I calculated the volume per atom, Young's modulus, Poisson's ratio and elastic constant C33 of 9 crystals of space group I4/mmm with WC, using SIESTA 5.4.2, and the values are collected in the table below.

```
crystal   volume per atom (Å³)  Young's modulus (GPa)  Poisson's ratio  C33 (GPa)
WSi2                      13.5                 456.23           0.1617        546
NbSi2                     14.6                 326.16           0.1962        401
Y2GaN3                    13.2                 261.74           0.2291        294
Zr2N2O                    17.7                 100.94           0.3931        278
BaCu2Se2                  21.2                  60.27           0.3430        105
BaAu2Se2                  24.1                  50.85           0.3748         96
BaLi2Se2                  22.7                  63.82           0.2474         74
Sn                        27.2                  38.47           0.3795         72
In                        26.2                   9.34           0.4635         43
```

Sn comes out on top in volume per atom at 27.2 Å³, while Y2GaN3 sits at the bottom with 13.2 Å³. Where the volume per atom is larger, the Young's modulus is mostly lower. An exception I noticed is WSi2: its volume per atom of 13.5 Å³ is above the 13.2 Å³ of Y2GaN3, but its Young's modulus, 456.23 GPa, is higher than the 261.74 GPa I get for Y2GaN3.